Surface energy, electron affinity and ionisation energy calculated for films that contain boron

Using GPAW with LDA, we computed the surface energy, electron affinity and ionisation energy of 11 films that contain boron. The results are listed in the table.

```
crystal,crystal structure,film,surface energy (J/m²),electron affinity (eV),ionisation energy (eV)
AlBAs2(11-20),R3m,5.5 Å,0.729,4.04,4.48
B6AsP2N3(10-10),P31m,8.7 Å,0.030,4.21,4.70
B2SbAs(11-20),R3m,7.0 Å,1.518,4.96,5.21
B3SbAs2(100),Imm2,6.9 Å,1.633,4.99,5.35
GaBSbAs(11-20),R3m,3.8 Å,0.752,4.29,5.37
InBAs2(11-20),R3m,3.8 Å,0.328,4.38,5.49
B2PN(11-20),R3m,5.8 Å,0.354,4.47,5.51
GaCu2BSe4(100),I-4,5.3 Å,0.948,5.03,5.57
LiBSe2(11-20),P3m1,3.5 Å,-0.022,3.59,5.79
BP(11-20),wurtzite,4.7 Å,2.123,5.82,5.88
B3PN2(100),Imm2,4.1 Å,1.945,6.02,6.09
```

- When the crystals were compared, those with a higher surface energy mostly also had a larger electron affinity.
- This did not hold for AlBAs2(11-20) and InBAs2(11-20). The surface energy of AlBAs2(11-20) was higher, 0.729 J/m² against 0.328 J/m², yet its electron affinity was smaller, 4.04 eV against 4.38 eV.
- GaBSbAs(11-20) and B2PN(11-20) likewise went against the tendency. In our results GaBSbAs(11-20) showed the higher surface energy (0.752 J/m² versus 0.354 J/m²) together with a smaller electron affinity (4.29 eV versus 4.47 eV).
- BP(11-20) had the highest surface energy of all the crystals, 2.123 J/m², whereas the surface energy of LiBSe2(11-20) was the lowest, -0.022 J/m².